For 6 sheets that contain sulfur, the electron affinity, band gap and ionisation energy were calculated with vdW-DF-cx using SIESTA, and the results are collected in the table below. These calculations start from structures that had already been relaxed with r2SCAN+D3(BJ).

```
crystal             form  electron affinity (eV)  band gap (eV)  ionisation energy (eV)
Hf2Se3S     single layer                     5.1           0.74                     5.9
HfSn2SeS5   single layer                     5.7           0.74                     6.4
ZrHf2Se2S4  single layer                     5.1           0.90                     6.0
Hf4Se3S5    single layer                     5.2           0.90                     6.1
Zr3Hf2S10       2 layers                     5.3           1.08                     6.4
In6Se5S     single layer                     4.4           1.69                     6.1
```

The electron affinity ranges from 4.4 eV for In6Se5S to 5.7 eV for HfSn2SeS5. There is a broad tendency for a larger electron affinity to go with a higher ionisation energy. Hf2Se3S and In6Se5S go against this tendency. Hf2Se3S has the larger electron affinity (5.1 eV against 4.4 eV), yet its ionisation energy is lower (5.9 eV against 6.1 eV).